**Mean nearest-neighbour distance, effective electron mass and band gap across crystals that contain selenium, computed values**

This report covers 8 crystals that contain selenium. Their mean nearest-neighbour distance, effective electron mass and band gap were obtained from optB88-vdW calculations carried out with CP2K.

```
crystal               mean nearest-neighbour distance (Å)  electron mass (mₑ)  band gap (eV)
InSe (C2/m)                                        2.7302                 0.2           0.69
GeSnTeSe (R3m)                                     2.8941                 0.2           0.56
Rb2Se (antifluorite)                               3.4838                 0.3           1.64
Rb4SeS (P4/mmm)                                    3.3988                 0.3           1.72
ZnPbSe2 (P3m1)                                     2.6215                 0.4           0.62
WSe3 (P4/ncc)                                      2.3748                 0.4           0.51
W3MoSe2S6 (P3m1)                                   2.4479                 0.7           0.56
HfSn2Se3S3 (Cm)                                    2.6252                 0.7           0.31
```

A larger band gap is usually found in the crystals with a larger mean nearest-neighbour distance, although not in every case. An example that breaks the trend is HfSn2Se3S3, which has a larger mean nearest-neighbour distance than W3MoSe2S6 (2.6252 Å and 2.4479 Å) but a band gap that is smaller (0.31 eV and 0.56 eV).

Whether a given crystal can be made is outside what these calculations reveal, and a few of those listed exist only on paper.